Computed mean nearest-neighbour distance, Drude plasma energy, formation energy and density of selected crystals that contain osmium

For 7 crystals that contain osmium, the mean nearest-neighbour distance, Drude plasma energy, formation energy and density were calculated with r2SCAN using the unnamed plane-wave code, and the results are collected in the table below.

| crystal | structure | mean nearest-neighbour distance (Å) | Drude plasma energy (eV) | formation energy (eV/atom) | density (g/cm³) |
|---|---|---|---|---|---|
| OsC2 | Pmmn | 1.604 | 4.985 | 0.9397 | 10.60 |
| OsB2 | Pmmn | 1.937 | 4.600 | -0.2323 | 12.82 |
| OsB2 | P6_3/mmc | 1.977 | 3.754 | -0.2195 | 12.98 |
| OsP2 | Immm | 2.443 | 7.039 | -0.0777 | 9.23 |
| Al3Os2 | I4/mmm | 2.560 | 4.412 | -0.5615 | 11.22 |
| TiOs | CsCl type | 2.668 | 4.197 | -0.8134 | 13.52 |
| ZrOs | CsCl type | 2.834 | 4.804 | -0.6385 | 13.34 |

There is a general tendency for the density to fall as the Drude plasma energy rises: a higher Drude plasma energy mostly goes with a lower density. Compare ZrOs with Al3Os2: ZrOs has the higher Drude plasma energy (4.804 eV against 4.412 eV) but the higher density (13.34 g/cm³ against 11.22 g/cm³). OsP2 has the highest Drude plasma energy in the table, at 7.039 eV, whereas the lowest Drude plasma energy belongs to OsB2 (P6_3/mmc), at 3.754 eV.